All entries in the table below, the mean nearest-neighbour distance and band gap of 13 crystals of three elements, are results of calculations with LDA performed in CP2K 2026.2.

<table>
<tr><th>crystal</th><th>mean nearest-neighbour distance (Å)</th><th>band gap (eV)</th></tr>
<tr><td>Ti3NiSi4 (Pmc2_1)</td><td>2.40</td><td>0.0</td></tr>
<tr><td>Al2GaN3 (I-4m2)</td><td>1.89</td><td>3.2</td></tr>
<tr><td>MoTeSe (R3m)</td><td>2.58</td><td>0.6</td></tr>
<tr><td>Ti3Se4S2 (P3m1)</td><td>2.45</td><td>0.0</td></tr>
<tr><td>Mg3NF3 (Pm-3m)</td><td>2.10</td><td>3.8</td></tr>
<tr><td>NaCrO2 (R-3m)</td><td>2.06</td><td>1.1</td></tr>
<tr><td>CdSiP2 (I-42d)</td><td>2.31</td><td>1.2</td></tr>
<tr><td>Ga2InAs3 (Pm)</td><td>2.46</td><td>0.0</td></tr>
<tr><td>CdSiAs2 (P3m1)</td><td>2.40</td><td>0.0</td></tr>
<tr><td>Zr2SiGe (Pmn2_1)</td><td>2.61</td><td>0.0</td></tr>
<tr><td>Al4CoNi (R-3m)</td><td>2.40</td><td>0.0</td></tr>
<tr><td>SiC3O8 (C2)</td><td>1.39</td><td>6.7</td></tr>
<tr><td>Ca4Sb2O (I4/mmm)</td><td>2.63</td><td>0.7</td></tr>
</table>

Compare Mg3NF3 and NaCrO2: the mean nearest-neighbour distance is 2.10 Å and 2.06 Å, nearly identical, whereas the band gap is 3.8 eV and 1.1 eV. The mean nearest-neighbour distance and the band gap broadly run against each other: where the mean nearest-neighbour distance is larger, the band gap is usually smaller. Compare Ca4Sb2O with Ti3NiSi4. Although Ca4Sb2O has the larger mean nearest-neighbour distance (2.63 Å versus 2.40 Å), its band gap of 0.7 eV is larger than that of Ti3NiSi4, which is 0.0 eV. The pair of MoTeSe and CdSiAs2 also runs against the trend. The mean nearest-neighbour distance of MoTeSe is larger, at 2.58 Å compared with 2.40 Å for CdSiAs2, but its band gap of 0.6 eV is larger than the 0.0 eV found for CdSiAs2. If we separate out the 3 crystals that contain oxygen, their mean band gap comes to 2.8 eV, while the rest average 0.9 eV.